This page collects calculated lattice parameter a, minimum optical phonon frequency and density for 7 crystals of space group F-43m. The calculations were carried out in UPET at the PET-OMAD-S+D3(BJ) level.

| crystal | a (Å) | min. optical phonon at Γ (cm⁻¹) | density (g/cm³) |
|---|---|---|---|
| CsKNiF6 | 8.421 | 73.4 | 3.83 |
| CsKPdF6 | 8.527 | 62.5 | 4.20 |
| CsKPtF6 | 8.552 | 54.5 | 5.11 |
| KLaMgMoO6 | 7.844 | -171.0 | 5.43 |
| KLaMgTeO6 | 7.935 | -209.2 | 5.66 |
| KLaMgWO6 | 7.863 | -170.0 | 6.59 |
| SrLiHfBiO6 | 8.152 | -209.3 | 7.09 |

A tendency can be seen for the minimum optical phonon frequency to be lower in crystals whose density is higher. KLaMgWO6 and KLaMgMoO6 go against this. Although the density of KLaMgWO6 (6.59 g/cm³) is higher than that of KLaMgMoO6 (5.43 g/cm³), a higher minimum optical phonon frequency is obtained for KLaMgWO6: -170.0 cm⁻¹ against -171.0 cm⁻¹. The minimum optical phonon frequency decreases at every step down the group in the series CsKNiF6 73.4 cm⁻¹, CsKPdF6 62.5 cm⁻¹, CsKPtF6 54.5 cm⁻¹.

The phonon frequencies are tabulated with imaginary ones written as negative. Any negative value thus shows that this form of the structure is not stable.